Computed values of volume per atom and density for crystals that contain tellurium

The table below contains 14 crystals that contain tellurium, together with their volume per atom and density as calculated in LAMMPS 22 Jul 2025 with Stillinger-Weber. The mean atomic masses are obtained from the formulas, not from the calculations.

| crystal | mean atomic mass (u) | volume per atom (Å³) | density (g/cm³) |
|---|---|---|---|
| Cd3Hg2Te5 (I-4m2) | 137.6 | 33.9 | 6.749 |
| CdHg2TeSeS (Imm2) | 125.4 | 28.6 | 7.269 |
| CdTe (P3_221) | 120.0 | 32.1 | 6.216 |
| Zn2HgTe3 (I2_12_12_1) | 119.0 | 28.5 | 6.944 |
| ZnCd2Te3 (Pm) | 112.2 | 32.0 | 5.820 |
| Cd3TeSe2 (Cm) | 103.8 | 29.7 | 5.807 |
| Cd2TeS (P6_3mc) | 96.1 | 29.1 | 5.479 |
| ZnCdTeSe (I2_12_12_1) | 96.1 | 28.0 | 5.695 |
| ZnCdTeSe (P-4m2) | 96.1 | 28.0 | 5.697 |
| Zn3CdTe2Se2 (P-4m2) | 90.2 | 26.7 | 5.611 |
| Cd6TeS5 (Cm) | 80.2 | 26.2 | 5.081 |
| Zn3Cd3TeSe3S2 (Cm) | 80.2 | 25.0 | 5.316 |
| Zn2TeS (P3m1) | 72.6 | 24.3 | 4.966 |
| Zn5TeSe2S2 (R3m) | 67.7 | 22.9 | 4.906 |

Among these crystals, the volume per atom of Cd3Hg2Te5 is the largest, at 33.9 Å³. That of Zn5TeSe2S2 is the smallest, at 22.9 Å³. The table shows a tendency for the mean atomic mass to be higher in crystals whose volume per atom is larger. One exception concerns ZnCd2Te3 and CdHg2TeSeS. The volume per atom is larger for ZnCd2Te3 (32.0 Å³) than for CdHg2TeSeS (28.6 Å³), while the mean atomic mass of ZnCd2Te3, at 112.2 u, is lower than that of CdHg2TeSeS, at 125.4 u.